Formation energy, density of states near the Fermi level and volume per atom for a set of crystals that contain hafnium

The table below gives the calculated formation energy, density of states near the Fermi level and volume per atom of 7 crystals that contain hafnium, obtained with LDA in SIESTA. The mean atomic mass is not a calculated result but follows from the formula.

```
crystal             formation energy (eV/atom)  DOS within 0.2 eV of the Fermi level (states/eV per atom)  volume per atom (Å³)  mean atomic mass (u)
HfTi3 (P-6m2)                           0.0374                                                       1.02                  17.3                    81
HfTiB2 (P2_1/m)                        -0.8452                                                       0.52                  11.3                    62
ZrHfW2Mo2 (Imm2)                       -0.1406                                                       0.48                  17.5                   138
HfW2 (cubic Laves)                     -0.1547                                                       0.44                  17.5                   182
HfBe2Co (Heusler)                      -0.2150                                                       0.43                  11.0                    64
HfSiC2 (Pmm2)                           0.3752                                                       0.35                  12.0                    58
Hf3NbAlSi3 (Pm)                        -0.7589                                                       0.24                  16.3                    92
```

For HfTi3 and ZrHfW2Mo2 the volume per atom is almost equal (17.3 Å³, 17.5 Å³), whereas the mean atomic mass is 81 u for one and 138 u for the other. The mean atomic mass generally follows the volume per atom: where one is larger, the other is usually higher. One exception is HfSiC2, whose volume per atom of 12.0 Å³ is larger than the 11.0 Å³ of HfBe2Co, whilst its mean atomic mass, 58 u, is lower than 64 u.